Crystals of space group P2_1/m: formation energy, bulk modulus and transverse speed of sound

We ran SevenNet-l3i5 calculations in SevenNet on 14 crystals of space group P2_1/m, and what you see in the table are the resulting formation energy, bulk modulus and transverse speed of sound. The mean atomic mass isn't something we calculated. It follows directly from the formula.

\begin{tabular}{lrrrr}
\hline
crystal & mean atomic mass (u) & formation energy (eV/atom) & bulk modulus (GPa) & transverse speed of sound (km/s) \\
\hline
GeSn2N4 & 52 & 0.17 & 121.87 & 2.708 \\
MgMnCo2Ag2 & 69 & 0.08 & 103.65 & 2.127 \\
SiGeSnN4 & 39 & -0.25 & 160.80 & 3.378 \\
FeCoB2 & 34 & -0.40 & 258.64 & 3.595 \\
MnCoB2 & 34 & -0.43 & 265.24 & 3.949 \\
VCo2PdSi2 & 55 & -0.57 & 190.01 & 2.838 \\
VCo2PtSi2 & 70 & -0.60 & 204.73 & 2.511 \\
TaNb3N4 & 64 & -0.94 & 279.69 & 3.189 \\
Hf2GeN4 & 69 & -1.03 & 124.82 & 2.288 \\
ZrHfSe4 & 98 & -1.26 & 65.05 & 1.927 \\
ZrHfS4 & 66 & -1.50 & 72.01 & 2.571 \\
HfTi2N3 & 53 & -1.76 & 267.16 & 3.935 \\
YSc2N3 & 37 & -1.83 & 178.21 & 5.004 \\
ZrHfO4 & 56 & -3.40 & 137.43 & 2.218 \\
\hline
\end{tabular}

For transverse speed of sound, the two ends are YSc2N3 at 5.004 km/s and ZrHfSe4 at 1.927 km/s. If you sort by mean atomic mass, the transverse speed of sound mostly goes down, so a higher mean atomic mass tends to come with a lower transverse speed of sound. Not every crystal fits, though. VCo2PtSi2 has a mean atomic mass of 70 u against 56 u for ZrHfO4, but its transverse speed of sound, at 2.511 km/s, is higher than the 2.218 km/s of ZrHfO4. Averaged over the 3 crystals that contain zirconium, the transverse speed of sound is 2.239 km/s, while the others come to 3.229 km/s. Take ZrHfO4 2.218 km/s, ZrHfS4 2.571 km/s, ZrHfSe4 1.927 km/s. Only one element changes, down the group, and the transverse speed of sound shows no steady rise or fall.